Listed here are 12 point defects in crystals that contain platinum together with their maximum atomic spin moment and density of states near the Fermi level. The values come from r2SCAN calculations run in the unnamed code. The crystal structures had been relaxed with PBEsol before these calculations.

| crystal | crystal structure | defect | max. spin moment of an atom (μB) | DOS within 0.4 eV of the Fermi level (states/eV per atom) |
|---|---|---|---|---|
| CoPt3Si2Ge2 | Pm | Co-on-Si antisite (6-fold site), cell of 32 atoms | 2.21 | 0.27 |
| Al4CoNiPt2 | Amm2 | Co vacancy, +1.5% biaxial strain in the (001) plane, cell of 31 atoms | 1.39 | 0.34 |
| Fe6CoPt | R-3m | Pt vacancy, cell of 31 atoms | 3.03 | 0.43 |
| FeCoNiPt | Pmmm | Ag-doped, cell of 32 atoms | 3.20 | 0.49 |
| Fe3NiPdPt | Amm2 | Ru-doped, cell of 36 atoms | 3.16 | 0.57 |
| MnFeNiPt | P4mm | Pt vacancy, cell of 31 atoms | 3.72 | 0.59 |
| MnFe6Pt | P4/mmm | Pt vacancy, cell of 31 atoms | 3.20 | 0.72 |
| FeCo3Ni3Pt | P-4m2 | Cu-doped, cell of 32 atoms | 2.99 | 0.77 |
| FeNi4Pd2Pt | Pmm2 | Ni vacancy (site 4 of 4), −0.5% biaxial strain in the (010) plane, cell of 31 atoms | 3.25 | 0.84 |
| CoNiPt2 | Cmmm | Ni vacancy, cell of 31 atoms | 2.21 | 0.86 |
| Ni3Pt4 | Cm | 16.7% Ag | 1.03 | 0.88 |
| NiPt3 | Cu3Au type | O interstitial, cell of 33 atoms | 1.12 | 1.10 |

In this table, the maximum atomic spin moment and the density of states near the Fermi level show no clear relation to each other. Of all entries, the Co-on-Si antisite in CoPt3Si2Ge2 shows the lowest density of states near the Fermi level, 0.27 states/eV per atom, while the O interstitial in NiPt3 shows the highest, 1.10 states/eV per atom.

Compare Ag-doped FeCoNiPt (maximum atomic spin moment 3.20 μB, density of states near the Fermi level 0.49 states/eV per atom) with the Ni vacancy in FeNi4Pd2Pt (maximum atomic spin moment 3.25 μB, density of states near the Fermi level 0.84 states/eV per atom): the first property is nearly equal, the second is not. On average, the density of states near the Fermi level is 0.53 states/eV per atom for the 6 crystals that contain cobalt, and 0.78 states/eV per atom for the rest.